# Crystals that contain platinum: density of states near the Fermi level and Fermi velocity

We calculated the density of states near the Fermi level and Fermi velocity of 10 crystals that contain platinum with r2SCAN in VASP, and the table summarizes the results. The crystal structures had been relaxed with PBEsol before these calculations. The mean atomic mass in the table is not a result of the calculations. It follows directly from the formula.

```
crystal	DOS within 0.2 eV of the Fermi level (states/eV per atom)	mean Fermi velocity (×10⁵ m/s)	mean atomic mass (u)
CoNiPt2 (I-4m2)	0.9	3.063	126.95
CoPd2Pt (P2/m)	1.0	3.547	116.71
CoNiPt (I4mm)	0.8	4.125	104.24
FeNiPt2 (P2/m)	0.7	4.498	126.17
PtRu (R-3m)	1.3	4.587	148.07
HfPt (Cmcm)	0.4	4.757	186.79
Fe2NiPt (Cmmm)	0.6	4.904	91.37
PtTe (wurtzite)	0.7	5.959	161.34
PdPtSi (I-4m2)	0.4	7.236	109.86
Cu2Pt (CdI2 type)	0.3	8.923	107.39
```

The density of states near the Fermi level and the Fermi velocity tend to move in opposite directions here: a higher density of states near the Fermi level usually comes with a lower Fermi velocity. Compare PtRu with CoNiPt2. Although PtRu has the higher density of states near the Fermi level (1.3 states/eV per atom versus 0.9 states/eV per atom), its Fermi velocity of 4.587 ×10⁵ m/s is higher than the 3.063 ×10⁵ m/s of CoNiPt2. Averaged over the 3 crystals that contain cobalt, the Fermi velocity is 3.578 ×10⁵ m/s. For the remaining crystals the mean is 5.838 ×10⁵ m/s.